Density, band gap and lattice parameter a in a set of crystals of space group Pn-3m

The table below lists the density, band gap and lattice parameter a of 6 crystals of space group Pn-3m, as calculated with PBEsol+D3 in SIESTA 5.4.2. Unlike the other columns, the mean atomic mass is determined by the formula alone and was not calculated.

```
crystal  density (g/cm³)  mean atomic mass (u)  band gap (eV)  a (Å)
Cu2O                6.38                 47.70            0.5  4.207
Au2O               13.17                136.65            0.0  4.694
Ag2O                7.33                 77.25            0.0  4.717
Na2O                1.67                 20.66            0.7  4.974
Cu2Se               5.09                 68.69            1.7  5.121
Au2S               10.05                142.00            2.0  5.202
```

A larger lattice parameter a is usually accompanied by a larger band gap in this table. An exception is Ag2O compared with Cu2O. Its lattice parameter a is larger: 4.717 Å versus 4.207 Å. Its band gap is smaller: 0.0 eV versus 0.5 eV. Replacing one element by its heavier congeners gives Cu2O 4.207 Å, Ag2O 4.717 Å, Au2O 4.694 Å, and the lattice parameter a changes direction along the way.